I calculated the lattice parameter a and Drude plasma energy of 11 crystals of space group F-43m that contain molybdenum with r2SCAN in the unnamed code and list the results in the table below.

| crystal | a (Å) | Drude plasma energy (eV) |
|---|---|---|
| TiVIrMo | 6.1336 | 2.9 |
| TiAlWMo | 6.2878 | 3.7 |
| TiTaIrMo | 6.3059 | 3.8 |
| TiNbRhMo | 6.3047 | 4.0 |
| TiIrWMo | 6.2447 | 4.3 |
| TiNiWMo | 6.1452 | 4.7 |
| ZrTiIrMo | 6.4120 | 5.0 |
| TaAlWMo | 6.3516 | 5.4 |
| TaW2Mo | 6.3811 | 7.1 |
| NbWMo2 | 6.3740 | 7.5 |
| TiNbMo2 | 6.3744 | 7.5 |

In general, the lattice parameter a is larger where the Drude plasma energy is higher, although the trend is not strict. Compare TiNiWMo and TiTaIrMo. The Drude plasma energy of TiNiWMo is higher (4.7 eV against 3.8 eV), but its lattice parameter a is smaller (6.1452 Å against 6.3059 Å), contrary to the tendency. The mean Drude plasma energy is 4.5 eV for the 8 crystals that contain titanium and 6.7 eV for those that do not. These calculations do not show whether all of these crystals can be made, and some of them exist only on paper.